Computed band gap, Poisson's ratio and transverse speed of sound in crystals that contain yttrium

We calculated the band gap, Poisson's ratio and transverse speed of sound of 12 crystals that contain yttrium with LDA in the unnamed plane-wave code and give the results in the table.

<table>
<tr><th>crystal</th><th>band gap (eV)</th><th>Poisson's ratio</th><th>transverse speed of sound (km/s)</th></tr>
<tr><td>Y2Te2Se (P-6m2)</td><td>0.421</td><td>0.3763</td><td>1.7</td></tr>
<tr><td>YRh (CsCl type)</td><td>0.000</td><td>0.3701</td><td>2.1</td></tr>
<tr><td>YPdSn (half-Heusler)</td><td>0.000</td><td>0.3630</td><td>2.0</td></tr>
<tr><td>Y2Te2S (P-6m2)</td><td>0.530</td><td>0.3628</td><td>1.9</td></tr>
<tr><td>YScV2O8 (I-4)</td><td>2.469</td><td>0.3517</td><td>3.5</td></tr>
<tr><td>YNbSiGeS8 (I-4m2)</td><td>0.528</td><td>0.3227</td><td>3.2</td></tr>
<tr><td>YScO3 (R-3)</td><td>4.404</td><td>0.3173</td><td>3.9</td></tr>
<tr><td>YNbSiGeO8 (I-4m2)</td><td>3.016</td><td>0.3141</td><td>4.3</td></tr>
<tr><td>YSc2AlO6 (R3)</td><td>4.409</td><td>0.3135</td><td>4.3</td></tr>
<tr><td>YScAl2O6 (R3)</td><td>4.506</td><td>0.2939</td><td>4.5</td></tr>
<tr><td>Y2ScInN4 (R-3m)</td><td>0.719</td><td>0.2530</td><td>4.2</td></tr>
<tr><td>YSc2In2N5 (Imm2)</td><td>0.908</td><td>0.2502</td><td>4.3</td></tr>
</table>

The band gap is almost equal for Y2Te2S (0.530 eV) and YNbSiGeS8 (0.528 eV), but the transverse speed of sound is 1.9 km/s for the first and 3.2 km/s for the second. As a tendency, the crystals with the larger band gaps are also those with the higher transverse speeds of sound, with some exceptions. Compare YScO3 and YSc2In2N5: the band gap is 4.404 eV for YScO3 and 0.908 eV for YSc2In2N5, while the transverse speed of sound is 3.9 km/s and 4.3 km/s. So here the larger band gap goes with the lower transverse speed of sound. Taking only the 5 crystals that contain oxygen, the mean band gap comes to 3.761 eV, against 0.444 eV for the remaining ones.